For 6 crystals that contain tin, transverse speed of sound and elastic constant C12 were computed at the optB88-vdW level with SIESTA 5.4.2, as listed below. The mean atomic mass is not a calculated result. It follows from the formula.

<table>
<tr><th>crystal</th><th>structure</th><th>mean atomic mass (u)</th><th>transverse speed of sound (km/s)</th><th>C12 (GPa)</th></tr>
<tr><td>Mg2Sn</td><td>antifluorite</td><td>55.8</td><td>2.898</td><td>24.43</td></tr>
<tr><td>Mg4SiSnO8</td><td>F-43m</td><td>26.6</td><td>4.426</td><td>106.83</td></tr>
<tr><td>TiCo2Sn</td><td>Heusler</td><td>71.1</td><td>2.964</td><td>140.56</td></tr>
<tr><td>Pt3Sn</td><td>Cu3Au type</td><td>176.0</td><td>1.842</td><td>169.13</td></tr>
<tr><td>CdSnP2</td><td>I-42d</td><td>73.3</td><td>2.446</td><td>45.66</td></tr>
<tr><td>Sr3SnO</td><td>Pm-3m</td><td>79.5</td><td>2.851</td><td>24.89</td></tr>
</table>

Mg4SiSnO8 has the highest transverse speed of sound in the table, 4.426 km/s, and Pt3Sn the lowest, 1.842 km/s. The transverse speed of sound and the mean atomic mass tend to move in opposite directions across the table. Counterexample: TiCo2Sn, transverse speed of sound 2.964 km/s, mean atomic mass 71.1 u, against Mg2Sn, transverse speed of sound 2.898 km/s, mean atomic mass 55.8 u. The transverse speed of sound is higher for TiCo2Sn, the mean atomic mass higher.